**Maximum gap near the Fermi level and defect formation energy of tellurium vacancies in crystals that contain tellurium**

The following table covers 9 tellurium vacancies in crystals that contain tellurium. Their maximum gap near the Fermi level and defect formation energy are not measured values but results of rVV10 calculations that I carried out with VASP.

```
crystal	crystal structure	defect	max. gap near the Fermi level (eV)	defect formation energy (eV)
WTeSe	Cm	Te vacancy (site 2 of 4), cell of 23 atoms	0.25	2.53
W4Te7Se	P3m1	Te vacancy (site 6 of 7), cell of 35 atoms	0.37	2.38
WMo3Te8	P-6m2	Te vacancy (site 4 of 4), cell of 35 atoms	0.38	1.87
W2TeSe3	P-3m1	Te vacancy, cell of 35 atoms	0.32	1.73
HfTiGe2Te8	Cm	Te vacancy (site 1 of 8), cell of 35 atoms	0.32	1.70
GeBi2Te4	R3m	Te vacancy (next to 3 Bi), cell of 27 atoms	0.31	1.54
GeBi2Sb2Te7	P3m1	Te vacancy (site 7 of 7), cell of 47 atoms	0.31	1.45
Bi2Sb2Te5S	Cm	Te vacancy (site 1 of 5), cell of 29 atoms	0.24	1.38
ThTe2I2	C2/m	Te vacancy (site 2 of 2), cell of 29 atoms	0.65	0.58
```

In this table, the defect formation energy and the maximum gap near the Fermi level show no clear relation to each other. Of the crystals in the table, the Te vacancy in ThTe2I2 has the largest maximum gap near the Fermi level (0.65 eV) and the Te vacancy in Bi2Sb2Te5S the smallest (0.24 eV).